For 6 single layers, the electron affinity, ionisation energy and minimum direct gap given here were obtained from vdW-DF-C09 calculations carried out with SIESTA. The crystal structures used here had been relaxed beforehand with r2SCAN+D3(BJ).

```
crystal      electron affinity (eV)  ionisation energy (eV)  minimum direct gap (eV)
SnH4N2F2                       2.29                    6.14                      3.9
GaIn5Te3Se3                    4.02                    5.55                      1.6
ScCl3                          4.20                    8.00                      3.8
ZrHf4Se10                      5.10                    5.72                      0.6
Zr3Se2S4                       5.26                    6.16                      1.4
ZrHf2TiS8                      5.55                    6.22                      0.7
```

In general, a larger minimum direct gap goes along with a smaller electron affinity in this set. This is not without exceptions. ScCl3, whose minimum direct gap of 3.8 eV is larger than that of GaIn5Te3Se3 (1.6 eV), has an electron affinity of 4.20 eV, which is larger than the 4.02 eV of GaIn5Te3Se3. Averaged over the 3 entries that contain zirconium, the electron affinity is 5.30 eV, compared with 3.50 eV for the rest.